**Summary of defect formation energy and outward shift of the neighbours for titanium vacancies**

All values in the table are calculated. They cover the defect formation energy and outward shift of the neighbours of 10 titanium vacancies and come from LDA runs in CP2K.

| crystal | crystal structure | defect | defect formation energy (eV) | mean outward shift of neighbours (Å) |
|---|---|---|---|---|
| TiMoTe2Se2 | P-6m2 | Ti vacancy, cell of 23 atoms | 2.249 | 0.02 |
| TiS2 | CdI2 type | Ti vacancy, +3% biaxial strain in the (0001) plane, cell of 26 atoms | 2.800 | 0.02 |
| TiSnTe4 | P2/m | Ti vacancy, cell of 23 atoms | 3.330 | 0.06 |
| Ti5CN4 | C2/m | Ti vacancy (next to 6 N), cell of 29 atoms | 4.381 | 0.08 |
| TiMoSe4 | P-6m2 | Ti vacancy, cell of 23 atoms | 4.819 | 0.02 |
| Ti4CN3 | Pm-3m | Ti vacancy (next to 2 C and 4 N), cell of 31 atoms | 5.634 | 0.04 |
| TiSe2 | CdI2 type | Ti vacancy, cell of 26 atoms | 5.651 | 0.00 |
| Ti2SeS3 | P3m1 | Ti vacancy (next to 6 S), cell of 23 atoms | 5.732 | −0.37 |
| TiO2 | Fd-3m | Ti vacancy, cell of 23 atoms | 8.534 | −0.07 |
| TiSi2O6 | C222 | Ti vacancy, cell of 35 atoms | 17.575 | −0.18 |

Of these crystals, the Ti vacancy in Ti5CN4 has the largest outward shift of the neighbours, at 0.08 Å, whilst the Ti vacancy in Ti2SeS3 has the smallest outward shift of the neighbours, at −0.37 Å. The defect formation energy generally runs against the outward shift of the neighbours: where one is larger, the other is usually lower. One exception is the Ti vacancy in Ti5CN4, whose outward shift of the neighbours of 0.08 Å is larger than the 0.02 Å of the Ti vacancy in TiMoTe2Se2, whilst its defect formation energy, 4.381 eV, is higher than 2.249 eV. The energies are for neutral defects, taking the pure elements as the source and sink of atoms.